### Results for crystals of four elements: minimum direct gap, effective hole mass and mean nearest-neighbour distance

Listed below are 15 crystals of four elements together with their minimum direct gap, effective hole mass and mean nearest-neighbour distance, as calculated with PBEsol using VASP 6.6.1.

| crystal | minimum direct gap (eV) | hole mass (mₑ) | mean nearest-neighbour distance (Å) |
|---|---|---|---|
| Y6AlGaN8 (C2/m) | 0.7 | 0.454 | 2.3143 |
| BaPb3Se2S2 (R-3m) | 0.8 | 0.323 | 3.0359 |
| AlIn3AsP3 (Aem2) | 0.8 | 0.160 | 2.4499 |
| AuMo2SbO8 (P2) | 0.9 | 1.244 | 1.8758 |
| Al2CuAgSe4 (I-4) | 0.9 | 0.341 | 2.4292 |
| Zn5TeSe3S (Imm2) | 1.0 | 0.244 | 2.4351 |
| Al3Ga2As3P2 (Imm2) | 1.3 | 0.220 | 2.4131 |
| HfCd2SnO6 (P4/m) | 1.3 | 1.681 | 2.1115 |
| Al5InAs3P3 (P1) | 1.5 | 0.268 | 2.4043 |
| TaInSn2O6 (Fm-3m) | 1.9 | 0.430 | 2.1675 |
| Mg2TiSnO6 (P4/mmm) | 2.1 | 1.307 | 2.0620 |
| YAl4InN6 (Cm) | 2.2 | 1.333 | 1.9424 |
| YV2BiO8 (I-4) | 2.4 | 1.470 | 1.8359 |
| Ca2TaBiO6 (Amm2) | 3.4 | 1.569 | 2.0053 |
| SnPbB2O6 (R-3) | 3.8 | 1.843 | 1.5677 |

Crystals with a larger effective hole mass tend to have a smaller mean nearest-neighbour distance. The trend does not hold for HfCd2SnO6 and AuMo2SbO8. Although the effective hole mass of HfCd2SnO6 is larger, at 1.681 mₑ compared with 1.244 mₑ, its mean nearest-neighbour distance is larger: 2.1115 Å against 1.8758 Å.